What follows are the calculated distance to the site's neighbours, change in volume per atom and maximum gap near the Fermi level of 9 nitrogen-doped crystals. The method was r2SCAN, and the program was the unnamed code.

| crystal | crystal structure | defect | mean distance to neighbours (Å) | change in volume (%) | max. gap near the Fermi level (eV) |
|---|---|---|---|---|---|
| CdHClO | P6_3mc | N-doped, cell of 32 atoms | 1.0234 | 0.46 | 2.18 |
| CsCuC2 | P4_2/mmc | N-doped, cell of 32 atoms | 1.1926 | -1.04 | 1.58 |
| Ba2LaRuO6 | P-1 | N-doped, cell of 40 atoms | 1.6652 | 0.39 | 0.47 |
| SrWO4 | I4_1/a | N-doped, cell of 24 atoms | 1.8544 | 0.81 | 2.86 |
| Cu2GeTeS2 | Imm2 | N-doped, cell of 30 atoms | 1.9182 | -3.00 | 0.43 |
| Si5SnC6 | P3m1 | N-doped, cell of 48 atoms | 1.9485 | -0.45 | 0.76 |
| CdCu2SnS4 | I-42m | N-doped, cell of 32 atoms | 2.0348 | -2.70 | 0.32 |
| HfSiC2 | P3m1 | N-doped, cell of 36 atoms | 2.0768 | -0.35 | 1.28 |
| Mg2VO3 | Immm | N-doped, cell of 36 atoms | 2.0843 | 0.00 | 2.01 |

Look down the table, and a pattern appears. A larger maximum gap near the Fermi level generally goes with a larger change in volume per atom. The tendency does not hold for N-doped CsCuC2 and N-doped Ba2LaRuO6. Of the two, N-doped CsCuC2 has the larger maximum gap near the Fermi level, at 1.58 eV compared with 0.47 eV. But its change in volume per atom of -1.04 % is smaller than the 0.39 % of N-doped Ba2LaRuO6.